Calculated band gap and formation energy of crystals of space group Pnnm

I used CP2K with LDA to calculate the band gap and formation energy of 7 crystals of space group Pnnm, and the table lists the results. The mean atomic mass follows directly from the formula and does not depend on the calculations.

| crystal | band gap (eV) | mean atomic mass (u) | formation energy (eV/atom) |
|---|---|---|---|
| FeB4 | 0.000 | 19.8 | -0.216 |
| InTe | 0.000 | 121.2 | -0.291 |
| GaHO2 | 3.538 | 25.7 | -1.895 |
| AlSe | 1.440 | 53.0 | -0.634 |
| MnZnTe2 | 0.000 | 93.9 | -0.008 |
| NiSb2 | 0.000 | 100.7 | -0.147 |
| FeSe2 | 0.340 | 71.3 | -0.442 |

Of the crystals in the table, MnZnTe2 has the highest formation energy (-0.008 eV/atom) and GaHO2 the lowest (-1.895 eV/atom). As a tendency, the band gap and the formation energy run in opposite directions: the crystals whose band gap is larger mostly have a formation energy that is lower.